I ran PET-MAD-S 1.6 calculations in UPET on 15 crystals with the wurtzite structure, and the table below collects their lattice parameter c, longitudinal speed of sound and mean nearest-neighbour distance.

```
crystal   c (Å)  longitudinal speed of sound (km/s)  mean nearest-neighbour distance (Å)
InAs     7.0862                                 4.1                                2.642
HgTe     7.6481                                 2.7                                2.840
LaTe     9.1245                                 3.1                                3.114
HgS      6.8562                                 3.1                                2.568
VN       5.3694                                 7.4                                1.879
HgSe     7.2035                                 2.9                                2.682
GaAs     6.6065                                 4.7                                2.455
GeSn     7.1378                                 4.0                                2.661
AlP      6.3554                                 7.9                                2.371
AlAs     6.5979                                 5.8                                2.458
CdS      6.7374                                 4.1                                2.541
MgS      6.4686                                 6.4                                2.451
WC       5.9486                                 4.9                                1.981
WN       6.2679                                 5.2                                1.974
GaP      6.3414                                 6.0                                2.358
```

The largest mean nearest-neighbour distance in the table belongs to LaTe, at 3.114 Å, and the smallest to VN, at 1.879 Å. On the whole, the mean nearest-neighbour distance follows the lattice parameter c: a larger lattice parameter c mostly comes with a larger mean nearest-neighbour distance. GaAs and AlAs do not fit the tendency. With 6.6065 Å against 6.5979 Å, GaAs has the larger lattice parameter c, while its mean nearest-neighbour distance of 2.455 Å is smaller than the 2.458 Å of AlAs.